### Calculated longitudinal speed of sound, density, elastic constant C11 and shear modulus for crystals that contain palladium

For 7 crystals that contain palladium, the longitudinal speed of sound, density, elastic constant C11 and shear modulus were calculated with AM05, using VASP. The results are given in the following table.

| crystal | structure | longitudinal speed of sound (km/s) | density (g/cm³) | C11 (GPa) | shear modulus (GPa) |
|---|---|---|---|---|---|
| In2Pd | P4/mmm | 3.492 | 8.944 | 96.35 | 22.52 |
| Au3Pd | Cu3Au type | 3.563 | 17.828 | 207.60 | 33.86 |
| ThPdSn | half-Heusler | 4.091 | 10.054 | 186.06 | 45.09 |
| HfPdGe | half-Heusler | 4.655 | 10.717 | 203.98 | 61.00 |
| LiPd2Si | Heusler | 5.247 | 8.137 | 186.62 | 48.65 |
| ZrPdGe | half-Heusler | 5.296 | 7.962 | 199.84 | 59.58 |
| TiPdGe | half-Heusler | 5.474 | 7.418 | 192.96 | 55.08 |

Among these crystals the longitudinal speed of sound is highest for TiPdGe (5.474 km/s) and lowest for In2Pd (3.492 km/s). The data indicate that a lower longitudinal speed of sound is usually found alongside a higher density. HfPdGe and In2Pd do not follow the tendency. The density is 10.717 g/cm³ for HfPdGe and 8.944 g/cm³ for In2Pd, so higher for HfPdGe, while the longitudinal speed of sound of HfPdGe (4.655 km/s) is higher than that of In2Pd (3.492 km/s).